## Formation energy and effective hole mass of crystals that contain zinc

For this exercise I calculated the formation energy and effective hole mass of 11 crystals that contain zinc with LDA, running VASP 6.6.1, and collected the results in the table below. Only the mean atomic mass is not a calculated result here. The formula determines it.

```json
[
  {"crystal": "ZnGe2SnO7", "structure": "C2", "formation energy (eV/atom)": -1.90, "mean atomic mass (u)": 40.1, "hole mass (mₑ)": 2.40},
  {"crystal": "Mg3Zn5S8", "structure": "Pm", "formation energy (eV/atom)": -1.11, "mean atomic mass (u)": 41.0, "hole mass (mₑ)": 0.47},
  {"crystal": "MgZn2S3", "structure": "Cc", "formation energy (eV/atom)": -1.09, "mean atomic mass (u)": 41.9, "hole mass (mₑ)": 0.44},
  {"crystal": "Zn4CdGeO6", "structure": "R3", "formation energy (eV/atom)": -1.58, "mean atomic mass (u)": 45.2, "hole mass (mₑ)": 0.95},
  {"crystal": "ZnSnO2", "structure": "P4mm", "formation energy (eV/atom)": -1.40, "mean atomic mass (u)": 54.0, "hole mass (mₑ)": 1.10},
  {"crystal": "Zn3BeCd4S8", "structure": "Pm", "formation energy (eV/atom)": -0.77, "mean atomic mass (u)": 57.0, "hole mass (mₑ)": 0.44},
  {"crystal": "Zn8Cd2TeSe4S5", "structure": "Pm", "formation energy (eV/atom)": -0.68, "mean atomic mass (u)": 67.6, "hole mass (mₑ)": 0.31},
  {"crystal": "Zn3BeCd4Se8", "structure": "Pm", "formation energy (eV/atom)": -0.58, "mean atomic mass (u)": 80.4, "hole mass (mₑ)": 0.25},
  {"crystal": "ZnPbS2", "structure": "R3m", "formation energy (eV/atom)": -0.55, "mean atomic mass (u)": 84.2, "hole mass (mₑ)": 0.56},
  {"crystal": "Zn2Cd4Te4SeS", "structure": "C2", "formation energy (eV/atom)": -0.43, "mean atomic mass (u)": 100.2, "hole mass (mₑ)": 0.14},
  {"crystal": "Mg2ZnCd2HgTe6", "structure": "C2", "formation energy (eV/atom)": -0.48, "mean atomic mass (u)": 108.8, "hole mass (mₑ)": 0.20}
]
```

No crystal in the table has an effective hole mass above that of ZnGe2SnO7 (2.40 mₑ) or below that of Zn2Cd4Te4SeS (0.14 mₑ). I see a tendency for effective hole mass and formation energy to move in opposite directions, with some exceptions. There are exceptions, such as ZnPbS2 and MgZn2S3: ZnPbS2 has the larger effective hole mass (0.56 mₑ against 0.44 mₑ), yet its formation energy is higher (-0.55 eV/atom against -1.09 eV/atom).